**Debye temperature and elastic constant C33 of crystals of space group R3 that contain arsenic**

This screening covered 10 crystals of space group R3 that contain arsenic. Their Debye temperature and elastic constant C33 were computed with MACE-MPA-0 in MACE and are collected in the table.

```json
[
  {"crystal": "In8AsP7", "elastic Debye temperature (K)": 257.69, "C33 (GPa)": 88.52},
  {"crystal": "Na3AsH6O7", "elastic Debye temperature (K)": 439.95, "C33 (GPa)": 91.64},
  {"crystal": "KHgAs3O6", "elastic Debye temperature (K)": 125.39, "C33 (GPa)": 52.89},
  {"crystal": "Pt4SbAs7", "elastic Debye temperature (K)": 307.33, "C33 (GPa)": 197.99},
  {"crystal": "LiHgAs3O6", "elastic Debye temperature (K)": 177.92, "C33 (GPa)": 52.22},
  {"crystal": "Al8AsP7", "elastic Debye temperature (K)": 473.89, "C33 (GPa)": 129.12},
  {"crystal": "GaIn6As7", "elastic Debye temperature (K)": 220.49, "C33 (GPa)": 96.14},
  {"crystal": "BaCo2SbAsO8", "elastic Debye temperature (K)": 316.55, "C33 (GPa)": 55.44},
  {"crystal": "Li2NbAsO6", "elastic Debye temperature (K)": 404.19, "C33 (GPa)": 99.66},
  {"crystal": "Li2TaAsO6", "elastic Debye temperature (K)": 648.98, "C33 (GPa)": 294.00}
]
```

There is a general trend for the Debye temperature and the elastic constant C33 to rise together, although it does not hold for every crystal. The trend has exceptions. Na3AsH6O7 has a higher Debye temperature than Pt4SbAs7 (439.95 K against 307.33 K), yet its elastic constant C33, 91.64 GPa, is lower than that of Pt4SbAs7, 197.99 GPa. Li2TaAsO6 has the highest Debye temperature in the set, at 648.98 K, while the lowest Debye temperature belongs to KHgAs3O6, at 125.39 K. Some of the crystals considered here exist only on paper, and calculations like these do not show which of them can be made.